For 9 films with (11-20) faces, the minimum direct gap, ionisation energy and electron affinity were calculated with PW91, using GPAW 26.7.0, and are collected in the following table. Before these calculations, the structures were relaxed with r2SCAN.

| crystal | crystal structure | film | minimum direct gap (eV) | ionisation energy (eV) | electron affinity (eV) |
|---|---|---|---|---|---|
| AlInSbP(11-20) | R3m | 8.6 Å | 1.202 | 5.0 | 3.8 |
| HfSiC2(11-20) | P3m1 | 10.1 Å | 1.314 | 3.8 | 2.5 |
| ZnSiN2(11-20) | P3m1 | 6.1 Å | 1.319 | 5.4 | 4.1 |
| B3SbAs2(11-20) | P3m1 | 3.5 Å | 1.438 | 5.2 | 4.1 |
| InSb(11-20) | wurtzite | 4.7 Å | 1.453 | 4.9 | 3.4 |
| Zn2BeSeS2(11-20) | P3m1 | 5.6 Å | 2.404 | 6.0 | 3.8 |
| Mg2TeSe(11-20) | – | 8 Å, Te at the surface | 2.707 | 6.1 | 3.5 |
| Mg2SeS(11-20) | – | 8 Å, S at the surface | 3.037 | 6.5 | 3.4 |
| MgO(11-20) | wurtzite | 16.5 Å | 3.272 | 5.7 | 2.4 |

The ionisation energy and the minimum direct gap broadly rise together: the crystals with a higher ionisation energy mostly have a larger minimum direct gap. An exception is seen with ZnSiN2(11-20) and InSb(11-20): ZnSiN2(11-20) has the higher ionisation energy (5.4 eV against 4.9 eV), yet its minimum direct gap (1.319 eV) is smaller than that of InSb(11-20) (1.453 eV). A mean minimum direct gap of 3.005 eV is found for the 3 crystals that contain magnesium, compared with 1.522 eV for the rest.